Calculated bulk modulus, mean nearest-neighbour distance and transverse speed of sound of crystals of three elements

Here we have 9 crystals of three elements. For each one the table gives the bulk modulus, mean nearest-neighbour distance and transverse speed of sound. These are calculated values, from r2SCAN runs in the unnamed code.

```json
[
  {"crystal": "Li3Ag5O4", "structure": "C2/m", "bulk modulus (GPa)": 52.78, "mean nearest-neighbour distance (Å)": 1.91, "transverse speed of sound (km/s)": 1.4},
  {"crystal": "VPdPt", "structure": "Pmmm", "bulk modulus (GPa)": 242.04, "mean nearest-neighbour distance (Å)": 2.68, "transverse speed of sound (km/s)": 2.7},
  {"crystal": "NiPtAs4", "structure": "P2_1/c", "bulk modulus (GPa)": 136.23, "mean nearest-neighbour distance (Å)": 2.41, "transverse speed of sound (km/s)": 3.1},
  {"crystal": "Ti2TaRu3", "structure": "P4/mmm", "bulk modulus (GPa)": 240.38, "mean nearest-neighbour distance (Å)": 2.67, "transverse speed of sound (km/s)": 3.2},
  {"crystal": "AlGa3Co4", "structure": "Im-3m", "bulk modulus (GPa)": 202.25, "mean nearest-neighbour distance (Å)": 2.46, "transverse speed of sound (km/s)": 3.4},
  {"crystal": "MgTa2O6", "structure": "C2/m", "bulk modulus (GPa)": 122.88, "mean nearest-neighbour distance (Å)": 1.88, "transverse speed of sound (km/s)": 2.7},
  {"crystal": "Nb6AlIr", "structure": "Pm-3", "bulk modulus (GPa)": 199.92, "mean nearest-neighbour distance (Å)": 2.63, "transverse speed of sound (km/s)": 3.2},
  {"crystal": "AgSi2P3", "structure": "Cm", "bulk modulus (GPa)": 93.80, "mean nearest-neighbour distance (Å)": 2.26, "transverse speed of sound (km/s)": 3.5},
  {"crystal": "ZnCdO2", "structure": "P4/mmm", "bulk modulus (GPa)": 165.12, "mean nearest-neighbour distance (Å)": 2.26, "transverse speed of sound (km/s)": 2.8}
]
```

There is a trend here. As the bulk modulus goes up, the mean nearest-neighbour distance tends to go up too. Expect some exceptions. Here is a case that breaks the rule. AlGa3Co4 has a bulk modulus of 202.25 GPa, Nb6AlIr one of 199.92 GPa. So the bulk modulus is higher for AlGa3Co4. Its mean nearest-neighbour distance is 2.46 Å, though, and that is smaller than 2.63 Å for Nb6AlIr. Split the table in two. The 3 crystals that contain oxygen have a mean bulk modulus of 113.59 GPa. The others have a mean of 185.77 GPa. In this set, VPdPt has the highest bulk modulus: 242.04 GPa. Li3Ag5O4 lies at the other end, with 52.78 GPa.